**Table of band gaps for crystals that contain oxygen**

Below are calculated band gaps for 8 crystals that contain oxygen. The values come from r2SCAN0 calculations run in VASP. All calculations start from structures previously relaxed with PBEsol. No calculation is involved in the mean atomic mass. It is fixed by the formula.

| crystal | band gap (eV) | mean atomic mass (u) |
|---|---|---|
| SnSiO4 (I4_1md) | 5.6 | 35 |
| YV2BiO8 (I-4) | 4.6 | 44 |
| Y2GaInO6 (P-6m2) | 5.0 | 46 |
| Ca2HfSnO6 (Amm2) | 6.1 | 47 |
| ZnCdO2 (Cmmm) | 2.5 | 52 |
| Ta2Zn2O7 (Fd-3m) | 4.5 | 55 |
| InAgO2 (P6_3/mmc) | 2.7 | 64 |
| KAuO2 (Cmcm) | 4.2 | 67 |

- The band gap ranges from 2.5 eV for ZnCdO2 to 6.1 eV for Ca2HfSnO6.
- Crystals with a larger band gap tend to have a lower mean atomic mass.
- Ca2HfSnO6 and YV2BiO8 do not follow this: Ca2HfSnO6 has the larger band gap (6.1 eV against 4.6 eV), but its mean atomic mass is higher (47 u against 44 u).
- A further exception: KAuO2 has the larger band gap (4.2 eV against 2.5 eV for ZnCdO2), yet its mean atomic mass is higher (67 u against 52 u).